**Results for crystals that contain hafnium: formation energy, band gap and mean nearest-neighbour distance**

For 10 crystals that contain hafnium, the formation energy, band gap and mean nearest-neighbour distance were calculated with PBEsol, using the unnamed plane-wave code, and the results are collected in the table. Mean atomic masses were worked out from the formulas and do not depend on the method of calculation.

```json
[
  {"crystal": "HfSiO4", "structure": "C2/m", "formation energy (eV/atom)": -3.059, "band gap (eV)": 4.825, "mean nearest-neighbour distance (Å)": 1.7491, "mean atomic mass (u)": 45},
  {"crystal": "HfGe5N8", "structure": "I-4", "formation energy (eV/atom)": -0.287, "band gap (eV)": 1.443, "mean nearest-neighbour distance (Å)": 1.8583, "mean atomic mass (u)": 47},
  {"crystal": "HfSnO4", "structure": "I4_1md", "formation energy (eV/atom)": -2.593, "band gap (eV)": 2.235, "mean nearest-neighbour distance (Å)": 2.0709, "mean atomic mass (u)": 60},
  {"crystal": "Hf2GeO6", "structure": "P-3m1", "formation energy (eV/atom)": -2.666, "band gap (eV)": 2.153, "mean nearest-neighbour distance (Å)": 2.0995, "mean atomic mass (u)": 58},
  {"crystal": "HfNb2N3", "structure": "C2/m", "formation energy (eV/atom)": -1.417, "band gap (eV)": 0.000, "mean nearest-neighbour distance (Å)": 2.1889, "mean atomic mass (u)": 68},
  {"crystal": "HfNbC", "structure": "R3m", "formation energy (eV/atom)": -0.594, "band gap (eV)": 0.000, "mean nearest-neighbour distance (Å)": 2.1963, "mean atomic mass (u)": 94},
  {"crystal": "Ce3HfO8", "structure": "C2/m", "formation energy (eV/atom)": -3.470, "band gap (eV)": 1.976, "mean nearest-neighbour distance (Å)": 2.2463, "mean atomic mass (u)": 61},
  {"crystal": "ZrHf3Si2C2", "structure": "Pm", "formation energy (eV/atom)": -0.472, "band gap (eV)": 0.000, "mean nearest-neighbour distance (Å)": 2.3347, "mean atomic mass (u)": 88},
  {"crystal": "Hf2RuC", "structure": "P6_3/mmc", "formation energy (eV/atom)": -0.565, "band gap (eV)": 0.000, "mean nearest-neighbour distance (Å)": 2.3878, "mean atomic mass (u)": 118},
  {"crystal": "Hf2TiTaSi8", "structure": "Pm", "formation energy (eV/atom)": -0.580, "band gap (eV)": 0.000, "mean nearest-neighbour distance (Å)": 2.5249, "mean atomic mass (u)": 68}
]
```

A mean band gap of 2.797 eV is found for the 4 crystals that contain oxygen, compared with 0.241 eV for all others. The band gap and the mean atomic mass move mostly in opposite directions: a larger band gap usually goes with a lower mean atomic mass. HfSnO4 and HfGe5N8 go against this tendency: HfSnO4 has the larger band gap (2.235 eV against 1.443 eV), yet its mean atomic mass is higher, 60 u against 47 u.